## Crystals of space group Cc that contain oxygen: longitudinal speed of sound and transverse speed of sound

For 6 crystals of space group Cc that contain oxygen, the longitudinal speed of sound and transverse speed of sound were calculated with SevenNet-0 in SevenNet 0.13.0, and the results are collected below. The mean atomic mass in the table is not a result of the calculations but follows directly from the formula.

```
crystal    mean atomic mass (u)  longitudinal speed of sound (km/s)  transverse speed of sound (km/s)
AlInO3                    37.96                                 5.8                               3.0
SiGeSnO6                  35.05                                 5.7                               3.3
TiSiP2O                   30.78                                 4.3                               2.3
Na4GeO3                   26.57                                 4.5                               2.6
Mg2SiGeO6                 24.53                                 6.8                               3.8
TiSiN2O                   23.99                                 7.7                               3.8
```

On the whole, the longitudinal speed of sound is higher where the transverse speed of sound is higher, although the rule is not strict. One exception is SiGeSnO6, which has a higher transverse speed of sound than AlInO3 (3.3 km/s against 3.0 km/s) but a lower longitudinal speed of sound (5.7 km/s against 5.8 km/s).